**Results for films that contain nitrogen: electron affinity, ionisation energy and band gap**

The table below lists the electron affinity, ionisation energy and band gap of 8 films that contain nitrogen, all calculated with PBE in CP2K 2026.2. Structure relaxation was done in an earlier step, using PBEsol.

| crystal | crystal structure | film | electron affinity (eV) | ionisation energy (eV) | band gap (eV) |
|---|---|---|---|---|---|
| SrTaNO2(010) | Pmc2_1 | 17.2 Å | 3.98 | 5.58 | 1.6 |
| InN(11-20) | wurtzite | 7.1 Å | 4.84 | 5.43 | 0.6 |
| Ti2N2O(110) | Cmc2_1 | 20.5 Å | 2.56 | 4.59 | 2.0 |
| Ca2VN3(001) | C2/c | 5.7 Å | 2.74 | 4.31 | 1.6 |
| MgGeN2(11-20) | R-3m | 7.4 Å | 4.01 | 4.25 | 0.2 |
| Sc3In2N5(010) | Immm | 6.9 Å | 3.18 | 4.07 | 0.9 |
| Sc2InN3(10-10) | P-3m1 | 11.1 Å | 3.42 | 3.72 | 0.3 |
| Sc3AlN4(11-20) | R-3m | 7.8 Å | 3.12 | 3.33 | 0.2 |

The mean band gap is 0.5 eV for the 3 crystals that contain scandium and 1.2 eV for all the others. As a rule of thumb for this set, the larger the band gap, the higher the ionisation energy, with some exceptions. The trend does not hold for Ca2VN3(001) and InN(11-20). Ca2VN3(001) has a larger band gap than InN(11-20) (1.6 eV and 0.6 eV). Its ionisation energy of 4.31 eV is still lower than the 5.43 eV of InN(11-20).